**Calculated distance to the site's neighbours and maximum gap near the Fermi level of point defects in crystals that contain carbon**

The table lists the distance to the site's neighbours and maximum gap near the Fermi level of 14 point defects in crystals that contain carbon. The values were calculated with PBEsol in GPAW.

| crystal | crystal structure | defect | mean distance to neighbours (Å) | max. gap near the Fermi level (eV) |
|---|---|---|---|---|
| K2PtC2 | P-3m1 | 16.7% B | 1.4152 | 0.716 |
| C | R-3m | 3.12% P, +0.5% biaxial strain in the (111) plane | 1.7130 | 3.515 |
| LiC | Immm | Al-doped, cell of 32 atoms | 1.8626 | 0.784 |
| Al4C3 | R-3m | Si-doped, cell of 28 atoms | 1.9178 | 1.379 |
| Si3SnC4 | P3m1 | 6.25% N | 1.9635 | 0.256 |
| SiC | P6_3mc | Al-doped, +1% biaxial strain in the (0001) plane, cell of 32 atoms | 1.9865 | 1.972 |
| Al2CS | R3m | 12.5% Ge | 1.9890 | 0.476 |
| HfSiC2 | R3m | Al-doped, cell of 28 atoms | 2.1069 | 1.277 |
| Si4SnC5 | P3m1 | In-doped, cell of 40 atoms | 2.1256 | 0.754 |
| Si5SnC6 | Cm | In-doped, cell of 36 atoms | 2.1727 | 1.992 |
| SnC | I-4m2 | In-doped, −1.5% biaxial strain in the (001) plane, cell of 32 atoms | 2.2072 | 0.803 |
| LaCO | C2/m | Y-doped, cell of 24 atoms | 2.2904 | 2.829 |
| GeB12C2 | Cm | Hg-doped, cell of 30 atoms | 2.3026 | 0.865 |
| Si3GeC2 | C2 | 25% As | 2.3515 | 0.223 |

The maximum gap near the Fermi level does not follow the distance to the site's neighbours in any clear way here. The distance to the site's neighbours ranges from 1.4152 Å for K2PtC2 with 16.7% B to 2.3515 Å for Si3GeC2 with 25% As. Al-doped SiC and Al2CS with 12.5% Ge show how the maximum gap near the Fermi level can differ at a similar distance to the site's neighbours. The distance to the site's neighbours is 1.9865 Å and 1.9890 Å. The maximum gap near the Fermi level is 1.972 eV and 0.476 eV.